# Survey of band gaps across crystals that contain lithium

For 6 crystals that contain lithium, the band gaps were calculated with LDA+SOC using GPAW 26.7.0, and the results are collected in the table below. The crystal structures were relaxed beforehand with r2SCAN, a different method from the one used for the values here. The mean atomic mass listed here requires no calculation beyond averaging the atomic masses in the formula.

\begin{tabular}{lrr}
\hline
crystal & mean atomic mass (u) & band gap (eV) \\
\hline
LiGe (Immm) & 40 & 0.000 \\
Li7Sn2 (Cmmm) & 32 & 0.000 \\
LiSi (Immm) & 18 & 0.000 \\
LiMg2InS4 (I-42m) & 37 & 2.487 \\
Li2S (antifluorite) & 15 & 3.134 \\
LiC (Immm) & 9 & 3.203 \\
\hline
\end{tabular}

Crystals with a larger band gap tend, on the whole, to have a lower mean atomic mass. An exception is LiMg2InS4 compared with LiSi: although the band gap of LiMg2InS4 is larger (2.487 eV against 0.000 eV), its mean atomic mass is higher (37 u against 18 u).